For this entry we calculated the density and volume per atom of 16 crystals of three elements, using PBEsol as implemented in VASP. We list the mean atomic mass for reference only, since it comes from the formula and not from the calculations.

```
crystal    structure  mean atomic mass (u)  density (g/cm³)  volume per atom (Å³)
GaCuAu2      Heusler                131.80             14.5                 15.07
CoNi5Cu2          Pm                 59.94              9.4                 10.59
ZrHf2N4       spinel                 72.03              9.1                 13.08
CrFeAs2       Pmc2_1                 64.42              8.0                 13.44
Mn6AlGa       P4/mmm                 53.29              7.9                 11.27
TaSbO4            Pc                 61.12              7.7                 13.13
Sn3PbO8         Immm                 57.61              7.5                 12.68
TiAsTe          Immm                 83.46              7.1                 19.55
Mg5Co9As7        P-6                 56.02              6.8                 13.63
Al2GaN3       P4/nmm                 27.62              5.3                  8.67
SiGe4Sn3        P3m1                 84.34              5.3                 26.59
VGaC2         P6_3mc                 36.17              5.1                 11.76
CoNiSi4       P4/nmm                 38.33              5.0                 12.66
WMoO5           Cmmm                 51.40              4.8                 17.63
SiGeSn          Ima2                 73.14              4.8                 25.21
RbLiSe2     P6_3/mmc                 62.59              3.7                 27.84
```

No crystal in the table has a volume per atom above that of RbLiSe2 (27.84 Å³) or below that of Al2GaN3 (8.67 Å³). The mean atomic mass and the volume per atom mostly rise together here, with a few crystals out of step. Take GaCuAu2 (mean atomic mass 131.80 u, volume per atom 15.07 Å³) and RbLiSe2 (mean atomic mass 62.59 u, volume per atom 27.84 Å³). The first has the higher mean atomic mass, but its volume per atom is smaller, which goes against the trend. Although ZrHf2N4 and SiGeSn are close in mean atomic mass (72.03 u and 73.14 u), they are well apart in volume per atom (13.08 Å³ and 25.21 Å³). The 3 crystals that contain tin have a mean volume per atom of 21.49 Å³. The others average 14.49 Å³.